**Calculated effective hole mass, band gap and density of crystals of space group R3m that contain sulfur**

The following table holds the effective hole mass, band gap and density of 11 crystals of space group R3m that contain sulfur. All values come from calculations with LDA in SIESTA 5.4.2.

```
crystal	hole mass (mₑ)	band gap (eV)	density (g/cm³)
Cd2SnPb2S5	0.43	0.49	6.78
Zn2HgS3	0.33	0.78	5.65
Sb2TeS2	0.16	0.34	5.63
Zn3HgPbS5	0.62	0.58	5.63
Zn5Te2SeS2	0.23	0.35	5.38
InSbS3	0.47	0.59	4.98
Zn4CdSe2S3	0.34	1.39	4.91
Zn5Se2S3	0.36	1.59	4.77
CdZnS2	0.35	1.44	4.68
ZnInPS	0.20	0.82	4.53
Al2SeS	0.45	1.07	3.07
```

Among the crystals, Cd2SnPb2S5 reaches the highest density with 6.78 g/cm³, while Al2SeS shows the lowest density with 3.07 g/cm³. Crystals with a higher density mostly have a smaller band gap. A comparison of Zn2HgS3 and Zn5Te2SeS2 runs against this tendency. Zn2HgS3 has the higher density of the two (5.65 g/cm³ against 5.38 g/cm³), while its band gap (0.78 eV) is larger than that of Zn5Te2SeS2 (0.35 eV). Zn5Se2S3 and Al2SeS contradict the tendency too. The density is 4.77 g/cm³ for Zn5Se2S3 and 3.07 g/cm³ for Al2SeS, so Zn5Se2S3 has the higher density, yet the band gap of Zn5Se2S3, at 1.59 eV, is larger than the value of 1.07 eV for Al2SeS. InSbS3 and Zn4CdSe2S3 have nearly the same density (4.98 g/cm³ and 4.91 g/cm³), but clearly different values of the band gap (0.59 eV and 1.39 eV). The mean density is 4.53 g/cm³ among the 4 crystals that contain selenium and 5.41 g/cm³ among the others.